The table gives maximum gap near the Fermi level and defect formation energy of 9 point defects in crystals that contain oxygen. These are calculated values, obtained with PBEsol in SIESTA.

```
crystal	crystal structure	defect	max. gap near the Fermi level (eV)	defect formation energy (eV)
ScInO3	R32	Sc-on-In antisite, cell of 40 atoms	3.016	-5.3
ZnCdSn2O6	R3	Zn-on-Cd antisite, cell of 40 atoms	1.177	-0.4
HfZn4SiO8	I-4	Hf interstitial, cell of 29 atoms	0.871	0.8
BeO	wurtzite	O vacancy, cell of 35 atoms	4.723	2.0
MgZn4O5	Cm	O vacancy (site 2 of 5), cell of 29 atoms	2.085	4.5
Zn3CdSn2O8	Pm	Zn vacancy (site 1 of 3), cell of 27 atoms	1.192	5.2
Hf3GeO8	P-4m2	Ge-on-Hf antisite (site 1 of 2), cell of 24 atoms	4.708	5.5
La2SeO2	P-3m1	O vacancy, cell of 29 atoms	1.891	6.5
TaAgO3	R-3c	Ta vacancy, cell of 39 atoms	1.386	13.7
```

The maximum gap near the Fermi level ranges from 0.871 eV for the Hf interstitial in HfZn4SiO8 to 4.723 eV for the O vacancy in BeO. In this table the maximum gap near the Fermi level and the defect formation energy show no clear relation. Grouped by whether they contain zinc: mean maximum gap near the Fermi level is 1.331 eV for the 4 that do and 3.145 eV for those that do not. Defects are taken as neutral, and atoms are exchanged with the pure elements in the energies given.